The volume per atom, band gap and lattice parameter c of 6 crystals of space group P3m1 that contain selenium were calculated with the unnamed plane-wave code at the PBE+D3(BJ)-ATM level and are collected in the table.

| crystal | volume per atom (Å³) | band gap (eV) | c (Å) |
|---|---|---|---|
| GaCuSeS | 21.3 | 0.0 | 13.849 |
| ZrTiSe2S2 | 21.5 | 0.0 | 11.658 |
| NaLiSe2 | 21.6 | 0.3 | 10.382 |
| GaAgSeS | 23.7 | 0.0 | 13.978 |
| GaInSeS | 25.4 | 0.5 | 16.102 |
| GaTlSeS | 25.8 | 0.0 | 15.954 |

The volume per atom generally follows the lattice parameter c: where one is larger, the other is usually larger. Compare GaCuSeS and NaLiSe2: 13.849 Å against 10.382 Å for the lattice parameter c, but 21.3 Å³ against 21.6 Å³ for the volume per atom, so the volume per atom of GaCuSeS is smaller despite its larger lattice parameter c.